I ran PBEsol calculations in VASP 6.6.1 for 14 crystals of space group P3m1, and the table collects the resulting mean nearest-neighbour distance, density and c-axis lattice thermal conductivity at 300 K.

\begin{tabular}{lrrr}
\hline
crystal & mean nearest-neighbour distance (Å) & density (g/cm³) & c-axis lattice thermal conductivity at 300 K (W/(m K)) \\
\hline
Zn2CdTeSe2 & 2.493 & 5.60 & 3 \\
BaMg2AsP & 2.767 & 3.81 & 4 \\
CaMg2AsP & 2.681 & 2.93 & 5 \\
ZnCd2Te3 & 2.720 & 5.80 & 5 \\
Cd3Se2S & 2.586 & 5.39 & 5 \\
SrMg2AsP & 2.727 & 3.40 & 5 \\
MgZn2SeS2 & 2.355 & 3.86 & 10 \\
AlGaInSb3 & 2.699 & 5.18 & 11 \\
Ga2InAs2P & 2.453 & 5.11 & 14 \\
Al3GaSb4 & 2.661 & 4.54 & 20 \\
Ga2InAsP2 & 2.413 & 4.77 & 26 \\
GaAl3As4 & 2.456 & 4.09 & 29 \\
ScAl5N6 & 1.908 & 3.30 & 37 \\
AlBP2 & 2.080 & 2.62 & 47 \\
\hline
\end{tabular}

The c-axis lattice thermal conductivity at 300 K is highest for AlBP2, with 47 W/(m K), and lowest for Zn2CdTeSe2, with 3 W/(m K). On the whole, the c-axis lattice thermal conductivity at 300 K goes down as the mean nearest-neighbour distance goes up: where the mean nearest-neighbour distance is larger, the c-axis lattice thermal conductivity at 300 K is usually lower. AlGaInSb3 and Zn2CdTeSe2 are a case where the trend breaks. Although AlGaInSb3 has the larger mean nearest-neighbour distance, at 2.699 Å versus 2.493 Å, its c-axis lattice thermal conductivity at 300 K is higher, at 11 W/(m K) versus 3 W/(m K). Among the crystals, 5 contain aluminium. Their average c-axis lattice thermal conductivity at 300 K is 29 W/(m K), against 9 W/(m K) for the rest of the table.